# Crystals that contain niobium: volume per atom and density

The volume per atom and density given here for 9 crystals that contain niobium are computed values. They come from RPBE calculations carried out with GPAW. The mean atomic mass is given for reference. It is obtained from the formula, not from the calculations. The volumes in this study come from RPBE, which usually overestimates them slightly. The densities are therefore expected to be slightly too low.

```
crystal    structure  mean atomic mass (u)  volume per atom (Å³)  density (g/cm³)
TiTaNbC3        I4mm                 59.63                11.075              8.9
ScNbO4         P-4m2                 33.64                11.098              5.0
Li2TaNbO6         R3                 38.37                11.217              5.7
LiNbO3           R3c                 29.57                11.264              4.4
Ta2NbC3       I4/mmm                 81.81                11.384             11.9
TaNbC2           P-6                 74.47                12.402             10.0
LiNbO3          Cmcm                 29.57                14.870              3.3
NbAlRu2      Heusler                 80.51                14.991              8.9
NbAl5         P6_322                 37.97                16.680              3.8
```

The density of Ta2NbC3 is the highest in this set, at 11.9 g/cm³. At the other end, LiNbO3 (Cmcm) has a density of 3.3 g/cm³. Sorting by mean atomic mass roughly sorts the crystals by density as well. Where the mean atomic mass is higher, the density is usually higher. Compare NbAlRu2 with TaNbC2. The mean atomic mass is 80.51 u for NbAlRu2 and 74.47 u for TaNbC2. The density, however, is 8.9 g/cm³ for NbAlRu2 and 10.0 g/cm³ for TaNbC2, so that of NbAlRu2 is lower. The heavier atoms of NbAlRu2 do not make it the denser crystal. Each atom takes up more room, with 14.991 Å³ against 12.402 Å³ for TaNbC2. This difference in volume fully accounts for the lower density of NbAlRu2. Averaged over the 3 crystals that contain carbon, the density is 10.3 g/cm³. Averaged over the rest, it is 5.2 g/cm³.